# Computed effective electron mass, band gap, effective hole mass and density in crystals of space group I-4m2

The table below lists the effective electron mass, band gap, effective hole mass and density of 10 crystals of space group I-4m2, which I calculated with PBE in VASP.

```json
[
  {"crystal": "LuNbGe2O8", "electron mass (mₑ)": 2.01, "band gap (eV)": 2.870, "hole mass (mₑ)": 1.432, "density (g/cm³)": 6.211},
  {"crystal": "TaSi2BiO8", "electron mass (mₑ)": 1.26, "band gap (eV)": 1.734, "hole mass (mₑ)": 0.595, "density (g/cm³)": 6.717},
  {"crystal": "Y2GeS4", "electron mass (mₑ)": 0.42, "band gap (eV)": 1.222, "hole mass (mₑ)": 0.615, "density (g/cm³)": 3.778},
  {"crystal": "YSc2InN4", "electron mass (mₑ)": 0.31, "band gap (eV)": 0.782, "hole mass (mₑ)": 0.405, "density (g/cm³)": 5.681},
  {"crystal": "Si9Sn", "electron mass (mₑ)": 0.30, "band gap (eV)": 0.299, "hole mass (mₑ)": 0.207, "density (g/cm³)": 2.835},
  {"crystal": "YSc2AlN4", "electron mass (mₑ)": 0.25, "band gap (eV)": 0.450, "hole mass (mₑ)": 0.346, "density (g/cm³)": 4.599},
  {"crystal": "Zn5TeS4", "electron mass (mₑ)": 0.14, "band gap (eV)": 0.938, "hole mass (mₑ)": 0.475, "density (g/cm³)": 4.421},
  {"crystal": "Zn4CdSe5", "electron mass (mₑ)": 0.08, "band gap (eV)": 0.926, "hole mass (mₑ)": 0.201, "density (g/cm³)": 5.157},
  {"crystal": "Al3Ga2As5", "electron mass (mₑ)": 0.07, "band gap (eV)": 0.992, "hole mass (mₑ)": 0.157, "density (g/cm³)": 4.181},
  {"crystal": "ZnCd2Se3", "electron mass (mₑ)": 0.06, "band gap (eV)": 0.603, "hole mass (mₑ)": 0.164, "density (g/cm³)": 5.279}
]
```

Crystals with a larger effective hole mass mostly had a larger effective electron mass as well. Zn5TeS4 and Si9Sn did not fit this. The effective hole mass of Zn5TeS4 was larger (0.475 mₑ against 0.207 mₑ), but its effective electron mass was smaller, 0.14 mₑ against 0.30 mₑ.